Table of films that contain arsenic with their minimum direct gap and ionisation energy

Here are 10 films that contain arsenic with their minimum direct gap and ionisation energy. The values come from r2SCAN calculations run in the unnamed plane-wave code.

```json
[
  {"crystal": "LaAs(001)", "crystal structure": "rock salt", "film": "9.2 Å", "minimum direct gap (eV)": 0.16, "ionisation energy (eV)": 3.796},
  {"crystal": "AlGaAsN(11-20)", "crystal structure": "P3m1", "film": "9.0 Å", "minimum direct gap (eV)": 0.36, "ionisation energy (eV)": 4.956},
  {"crystal": "Rb3As(0001)", "crystal structure": "P6_3/mmc", "film": "16.3 Å", "minimum direct gap (eV)": 0.45, "ionisation energy (eV)": 1.897},
  {"crystal": "Ga2InAs2P(11-20)", "crystal structure": "P3m1", "film": "6.2 Å", "minimum direct gap (eV)": 0.93, "ionisation energy (eV)": 5.333},
  {"crystal": "AlInSbAs(11-20)", "crystal structure": "P3m1", "film": "10.8 Å", "minimum direct gap (eV)": 1.23, "ionisation energy (eV)": 5.209},
  {"crystal": "AlGaInAs3(10-10)", "crystal structure": "–", "film": "7 Å, As at the surface", "minimum direct gap (eV)": 1.26, "ionisation energy (eV)": 5.119},
  {"crystal": "BAs(110)", "crystal structure": "zinc blende", "film": "11.9 Å", "minimum direct gap (eV)": 1.53, "ionisation energy (eV)": 5.311},
  {"crystal": "AlGa2As3(100)", "crystal structure": "Imm2", "film": "8.0 Å", "minimum direct gap (eV)": 1.59, "ionisation energy (eV)": 5.370},
  {"crystal": "Al5As3P2(11-20)", "crystal structure": "R3m", "film": "8.0 Å", "minimum direct gap (eV)": 1.81, "ionisation energy (eV)": 5.779},
  {"crystal": "Al4Sb3As(11-20)", "crystal structure": "R3m", "film": "4.3 Å", "minimum direct gap (eV)": 2.04, "ionisation energy (eV)": 5.523}
]
```

There is a general tendency for the minimum direct gap to be larger where the ionisation energy is higher, with some exceptions. One exception is Ga2InAs2P(11-20) compared with AlGaInAs3(10-10): the ionisation energy of Ga2InAs2P(11-20) is higher (5.333 eV against 5.119 eV), but its minimum direct gap is smaller, at 0.93 eV against 1.26 eV. The 6 crystals that contain aluminium have a mean minimum direct gap of 1.38 eV. The rest come to 0.77 eV. The largest minimum direct gap here belongs to Al4Sb3As(11-20), at 2.04 eV. The smallest minimum direct gap belongs to LaAs(001), at 0.16 eV.